# Computed values of maximum gap near the Fermi level and defect formation energy: aluminium vacancies

This table contains calculated maximum gap near the Fermi level and defect formation energy for 9 aluminium vacancies. Method: r2SCAN. Program: VASP.

| crystal | crystal structure | defect | max. gap near the Fermi level (eV) | defect formation energy (eV) |
|---|---|---|---|---|
| ScAl2InO6 | R3 | Al vacancy (site 2 of 2), cell of 39 atoms | 3.331 | 13.01 |
| Na3LiAl4O8 | C2 | Al vacancy (site 1 of 3), cell of 31 atoms | 3.649 | 12.97 |
| ScAlN2 | C2/m | Al vacancy (site 2 of 2), cell of 23 atoms | 1.419 | 8.17 |
| TaAlO4 | C2/m | Al vacancy, cell of 35 atoms | 3.147 | 13.75 |
| Al2InN3 | Cmc2_1 | Al vacancy (site 1 of 2), cell of 23 atoms | 0.549 | 8.97 |
| Al3Ga2InN6 | Cm | Al vacancy (site 3 of 3), cell of 35 atoms | 1.219 | 9.41 |
| AlGaAg2Se4 | I-4 | Al vacancy, cell of 31 atoms | 1.323 | 4.71 |
| Al6GaP7 | Cm | Al vacancy (site 5 of 6), cell of 41 atoms | 1.051 | 5.41 |
| AlIn2As3 | I-4m2 | Al vacancy, cell of 29 atoms | 0.785 | 4.40 |

A larger maximum gap near the Fermi level mostly goes with a higher defect formation energy in this set. Against the trend, the Al vacancy in AlGaAg2Se4, although its maximum gap near the Fermi level (1.323 eV) is larger than that of the Al vacancy in Al2InN3 (0.549 eV), has a defect formation energy of 4.71 eV, which is lower than the 8.97 eV of the Al vacancy in Al2InN3.